Crystals that contain tin compared by band gap, mean nearest-neighbour distance and density

For 16 crystals that contain tin, we calculated the band gap, mean nearest-neighbour distance and density with HSE06, using VASP. The results are collected in the table that follows.

| crystal | band gap (eV) | mean nearest-neighbour distance (Å) | density (g/cm³) |
|---|---|---|---|
| SnSiO4 (I-4) | 5.24 | 1.6717 | 3.16 |
| SnO2 (P6_222) | 3.78 | 1.9192 | 3.66 |
| SiSn6O8 (F-43m) | 2.25 | 1.9371 | 5.17 |
| TiSn3O8 (Immm) | 3.82 | 1.9978 | 6.33 |
| SnO2 (P4_2/nmc) | 2.72 | 2.0099 | 7.34 |
| ZrSnO4 (Pmmn) | 3.61 | 2.0350 | 6.70 |
| CoSnO3 (R-3) | 2.76 | 2.0363 | 6.58 |
| SnO2 (fluorite) | 1.80 | 2.1883 | 7.76 |
| ZnBeGeSnP4 (Aem2) | 1.22 | 2.2964 | 4.04 |
| CdCu2SnS4 (I-42m) | 1.23 | 2.3794 | 4.68 |
| ZnSnAsP (P-4) | 1.17 | 2.4593 | 5.00 |
| ZnIn2SnP4 (Amm2) | 0.68 | 2.4594 | 4.61 |
| SnS (Cmcm) | 0.71 | 2.5602 | 5.12 |
| MgIn2SnAs4 (I-4) | 0.77 | 2.6132 | 4.99 |
| Pd3Sn (Fm-3m) | 0.00 | 2.7537 | 11.31 |
| Sn2PbTe3 (P-3m1) | 0.52 | 3.1918 | 6.96 |

There is a general tendency in the table for a larger band gap to go along with a smaller mean nearest-neighbour distance. Compare ZrSnO4 and SiSn6O8: the band gap is larger for ZrSnO4 (3.61 eV, against 2.25 eV), while the mean nearest-neighbour distance is larger (2.0350 Å, against 1.9371 Å). No crystal here exceeds Sn2PbTe3 in mean nearest-neighbour distance, which reaches 3.1918 Å, and none falls below SnSiO4, at 1.6717 Å.